**Computed densities of states near the Fermi level for crystals that contain vanadium**

We calculated the densities of states near the Fermi level of 13 crystals that contain vanadium with PBE in SIESTA. The results are collected in the table. The geometries were taken from an earlier relaxation with LDA. Only the chemical formula is needed for the mean atomic mass, so it is not a result of the calculations.

\begin{tabular}{lrr}
\hline
crystal & DOS within 0.2 eV of the Fermi level (states/eV per atom) & mean atomic mass (u) \\
\hline
ZrVSiGe (Pmm2) & 0.538 & 61 \\
VO2 (P4\_2/mnm) & 0.785 & 28 \\
VMn (CsCl type) & 0.340 & 53 \\
Sc2VN3 (P-3m1) & 0.267 & 30 \\
HfTiVN3 (P3m1) & 0.462 & 53 \\
V3Ir (Pm-3n) & 0.636 & 86 \\
VBC (P-6m2) & 0.621 & 25 \\
TaVC2 (R-3m) & 0.385 & 64 \\
NbVCo6 (P4/mmm) & 0.907 & 62 \\
HfVW2N2 (P4mm) & 0.407 & 104 \\
VNiSi (half-Heusler) & 1.281 & 46 \\
V3Pd (Pm-3n) & 1.463 & 65 \\
V3Pt (Pm-3n) & 1.316 & 87 \\
\hline
\end{tabular}

For these crystals, the density of states near the Fermi level and the mean atomic mass appear unrelated. The highest density of states near the Fermi level belongs to V3Pd (1.463 states/eV per atom). The lowest belongs to Sc2VN3 (0.267 states/eV per atom).